**Mean nearest-neighbour distance and surface energy for a set of films that contain phosphorus**

The table below lists mean nearest-neighbour distance and surface energy for 11 films that contain phosphorus. All values were calculated with PET-OMat-S in UPET.

| crystal | crystal structure | film | mean nearest-neighbour distance (Å) | surface energy (J/m²) |
|---|---|---|---|---|
| FeCoP(001) | Pnma | 9.7 Å | 2.204 | 1.965 |
| Co2P(001) | Pnma | 9.8 Å | 2.185 | 1.816 |
| ZrCoP2(100) | P4/nmm | 7.2 Å | 2.376 | 1.575 |
| CaCo2P2(100) | I4/mmm | 5.8 Å | 2.306 | 1.239 |
| Al2B3P5(010) | Cm | 5.1 Å | 2.013 | 1.045 |
| YInP2(11-20) | R-3m | 8.0 Å | 2.614 | 0.758 |
| CaZnNiP2(100) | I-4m2 | 5.8 Å | 2.431 | 0.747 |
| DyP(001) | rock salt | 5.6 Å | 2.770 | 0.734 |
| ZnSnP2(110) | I-42d | 8.0 Å | 2.409 | 0.680 |
| InP(10-10) | NiAs type | 13.4 Å | 2.758 | 0.525 |
| Li3AgPCl(11-20) | R3m | 10.6 Å | 2.407 | 0.266 |

Among these crystals, DyP(001) has the largest mean nearest-neighbour distance (2.770 Å) and Al2B3P5(010) the smallest (2.013 Å). The surface energy and the mean nearest-neighbour distance broadly move in opposite directions: where the surface energy is higher, the mean nearest-neighbour distance is mostly smaller. An exception appears for YInP2(11-20) and Li3AgPCl(11-20), where YInP2(11-20) has the higher surface energy (0.758 J/m² against 0.266 J/m²) but a larger mean nearest-neighbour distance (2.614 Å against 2.407 Å).